This entry gives change in volume per atom and distance to the site's neighbours for 10 point defects in crystals that contain germanium. The values come from PBEsol calculations in VASP 6.6.1.

```
crystal      crystal structure                                                                defect  change in volume (%)  mean distance to neighbours (Å)
Si5Ge3                     R3m                                             P-doped, cell of 32 atoms                 -0.68                            2.378
Si3Ge2C                   P3m1  P-doped, +2.25% biaxial strain in the (0001) plane, cell of 24 atoms                  0.45                            2.248
Pt2SiGe                 P2_1/m                                                              12.5% Zn                  0.75                            2.713
Zn4Si3GeN8                  P1                                             C-doped, cell of 32 atoms                  0.85                            1.827
Ti4Ni4Si3Ge                 Pm                                                              12.5% Sc                  1.51                            2.743
Si5GeN8                    I-4                                            Al-doped, cell of 28 atoms                  1.53                            1.859
Mo2Si3Ge                  Amm2                                                              8.33% In                  2.73                            2.722
Ge3N4                    Fd-3m                                                              8.33% In                  3.44                            2.068
Si3Ge2SnC2                  Pm                                                                 25% P                  7.01                            2.379
SiGe5N8                    I-4                                                               12.5% S                  9.51                            2.225
```

Change in volume per atom ranges from -0.68 % for P-doped Si5Ge3 to 9.51 % for SiGe5N8 with 12.5% S. Change in volume per atom says little about distance to the site's neighbours in this set. No clear pattern shows.